# Calculated mean nearest-neighbour distance and lattice parameter c for crystals with the rutile structure

For 11 crystals with the rutile structure, the mean nearest-neighbour distance and lattice parameter c were calculated at the PBEsol level using VASP 6.6.1. The results are collected in the following table.

```
crystal,mean nearest-neighbour distance (Å),c (Å)
MgF2,1.984,3.0551
VS2,2.273,3.1262
PdO2,1.962,3.1535
OsO2,1.953,3.1924
RuSn2,2.588,3.2725
SbO2,2.128,3.3442
MgCl2,2.477,3.6996
IrSe2,2.445,3.9059
MgBr2,2.635,3.9199
GeTe2,2.780,4.1255
CaGe2,2.439,5.9478
```

The largest mean nearest-neighbour distance in the table belongs to GeTe2, with 2.780 Å. The smallest belongs to OsO2, with 1.953 Å. In general, the larger the mean nearest-neighbour distance, the larger the lattice parameter c, although the trend is not strict. The trend does not hold for every pair. RuSn2 has the larger mean nearest-neighbour distance (2.588 Å against 2.439 Å), yet its lattice parameter c is smaller than that of CaGe2 (3.2725 Å against 5.9478 Å). Consider MgF2 1.984 Å, MgCl2 2.477 Å, MgBr2 2.635 Å. Only one element is exchanged, each time for the next one down the group, and the mean nearest-neighbour distance rises every time.